# Calculated lattice parameter a, formation energy and density of crystals of space group P3m1 that contain tellurium

The lattice parameter a, formation energy and density below were calculated for 16 crystals of space group P3m1 that contain tellurium with rev-vdW-DF2, using Quantum ESPRESSO.

| crystal | a (Å) | formation energy (eV/atom) | density (g/cm³) |
|---|---|---|---|
| Hf3WTe6Se2 | 3.727 | -0.579 | 8.212 |
| W3MoTeSe7 | 3.332 | -0.504 | 8.666 |
| ScGe2BiTe5 | 4.240 | -0.440 | 6.446 |
| ScInGe2Te5 | 4.209 | -0.439 | 6.005 |
| TiPd4Te6Se4 | 3.905 | -0.349 | 7.345 |
| Ga3In5Te8 | 4.259 | -0.288 | 5.521 |
| MgGe2SnTe5 | 4.255 | -0.242 | 6.012 |
| WMoTe3Se | 3.487 | -0.215 | 8.454 |
| AlGe2SbTe5 | 4.183 | -0.174 | 6.033 |
| GeBi2Sb2Te7 | 4.346 | -0.163 | 6.907 |
| HgPbSb2Te5 | 4.419 | -0.146 | 7.439 |
| InGeSb3Te7 | 4.302 | -0.146 | 6.391 |
| W2Sn2Te3Se5 | 3.570 | -0.111 | 7.630 |
| W4Te3Se5 | 3.392 | -0.107 | 9.339 |
| Ge2BiAsTe5 | 4.240 | -0.102 | 6.731 |
| Cu2SnPbTe5 | 4.129 | -0.076 | 7.325 |

Of all entries, HgPbSb2Te5 has the largest lattice parameter a (4.419 Å) and W3MoTeSe7 the smallest (3.332 Å). The density is mostly lower where the lattice parameter a is larger. Against this tendency, the lattice parameter a of HgPbSb2Te5 exceeds that of ScInGe2Te5 (4.419 Å against 4.209 Å), while its density is higher: 7.439 g/cm³ against 6.005 g/cm³. Averaged over the 5 crystals that contain tungsten, the lattice parameter a is 3.502 Å. Over the remaining crystals it is 4.226 Å.